Minimum direct gaps for crystals that contain indium

This page collects calculated minimum direct gaps for 12 crystals that contain indium. The calculations used PBEsol as implemented in GPAW. Unlike the other columns, the mean atomic mass needs no calculation and follows from the formula.

| crystal | minimum direct gap (eV) | mean atomic mass (u) |
|---|---|---|
| Sc2InF9 (Cmmm) | 5.90 | 31.3 |
| K2NaInF6 (Fm-3m) | 5.45 | 33.0 |
| Al2InN3 (P3m1) | 0.60 | 35.1 |
| TaVIn2O8 (Amm2) | 3.21 | 49.1 |
| YInCu2O4 (P-3m1) | 0.90 | 49.4 |
| AlInP2 (Pmc2_1) | 1.62 | 50.9 |
| Ga2InP3 (R3) | 0.89 | 57.9 |
| VInGeC (R3m) | 0.58 | 62.6 |
| AlIn2AsP2 (Imm2) | 1.02 | 65.6 |
| In6AsP5 (C222) | 0.41 | 76.6 |
| NbInTe2O2 (P2_1) | 0.53 | 82.5 |
| InTlTeSe (Ima2) | 0.27 | 131.4 |

Sorting by minimum direct gap roughly reverses the order by mean atomic mass: a larger minimum direct gap mostly goes with a lower mean atomic mass. AlInP2 goes against this tendency. Its minimum direct gap is larger than that of Al2InN3 (1.62 eV against 0.60 eV), yet its mean atomic mass is higher (50.9 u against 35.1 u). The largest minimum direct gap in the table belongs to Sc2InF9 (5.90 eV), the smallest to InTlTeSe (0.27 eV).